I used ABINIT with LDA to calculate the Fermi velocity and density of states near the Fermi level of the 11 elemental crystals in this table. I did not relax the structures with the method used for these numbers. They were relaxed with PBEsol first.

| crystal | structure | mean Fermi velocity (×10⁵ m/s) | DOS within 0.2 eV of the Fermi level (states/eV per atom) |
|---|---|---|---|
| Al | fcc | 15.2 | 0.393 |
| Ag | P6/mmm | 13.0 | 0.263 |
| In | P6/mmm | 12.1 | 0.487 |
| Cu | fcc | 10.9 | 0.299 |
| Li | hcp | 7.7 | 0.496 |
| Ir | hcp | 5.4 | 1.149 |
| Hf | hcp | 3.9 | 0.821 |
| Ti | fcc | 3.6 | 1.655 |
| Co | hcp | 3.3 | 0.908 |
| Ni | fcc | 2.8 | 1.691 |
| Ti | P6/mmm | 2.3 | 0.984 |

I get the highest density of states near the Fermi level for Ni, at 1.691 states/eV per atom, and the lowest density of states near the Fermi level for Ag, at 0.263 states/eV per atom. On the whole, the density of states near the Fermi level is lower where the Fermi velocity is higher. One pair that does not fit is Ir (Fermi velocity 5.4 ×10⁵ m/s, density of states near the Fermi level 1.149 states/eV per atom) and Co (Fermi velocity 3.3 ×10⁵ m/s, density of states near the Fermi level 0.908 states/eV per atom). The Fermi velocity of Ir is higher, and still its density of states near the Fermi level is higher.